A table of crystals that contain silver and their density of states near the Fermi level and Fermi velocity

We calculated the density of states near the Fermi level and Fermi velocity of 16 crystals that contain silver. The method was r2SCAN+D3(BJ), and the program was VASP. The results fill the table below. The atom positions and cell shapes come from an earlier relaxation with PBEsol. One column needs no calculation. The mean atomic mass comes straight from the formula.

```
crystal   structure  DOS within 0.2 eV of the Fermi level (states/eV per atom)  mean atomic mass (u)  mean Fermi velocity (×10⁵ m/s)
ZnAg      CsCl type                                                      0.230                    87                           14.79
In2Ag        I4/mmm                                                      0.343                   113                           12.92
Mg2Ag        I4/mmm                                                      0.248                    52                           12.39
Ag2AuSn        P3m1                                                      0.290                   133                           11.44
AlCuAg2       I-4m2                                                      0.298                    77                           10.71
Li2CdAg       F-43m                                                      0.345                    59                            9.77
CuAgAuSn       P3m1                                                      0.366                   122                            9.64
AlAg           R-3m                                                      0.314                    67                            9.64
AgBi2        I4/mmm                                                      0.505                   175                            9.60
InAgSn2       P-3m1                                                      0.373                   115                            9.20
SrIn2Ag      P4/mmm                                                      0.335                   106                            7.53
BaAg2Pb        R-3m                                                      0.286                   140                            7.25
BaGaAg2        R-3m                                                      0.508                   106                            5.99
LaAg2        P6/mmm                                                      0.831                   118                            4.44
GdAg      CsCl type                                                      1.009                   133                            4.39
AgO        P4_2/mmc                                                      0.425                    62                            3.65
```

ZnAg has the highest Fermi velocity in the table, at 14.79 ×10⁵ m/s. AgO has the lowest, at 3.65 ×10⁵ m/s. Crystals with a higher density of states near the Fermi level mostly have a lower Fermi velocity. The rule is not strict, though. Not every crystal fits. Li2CdAg has a higher density of states near the Fermi level than BaAg2Pb, 0.345 states/eV per atom against 0.286 states/eV per atom. Yet its Fermi velocity is higher, 9.77 ×10⁵ m/s against 7.25 ×10⁵ m/s.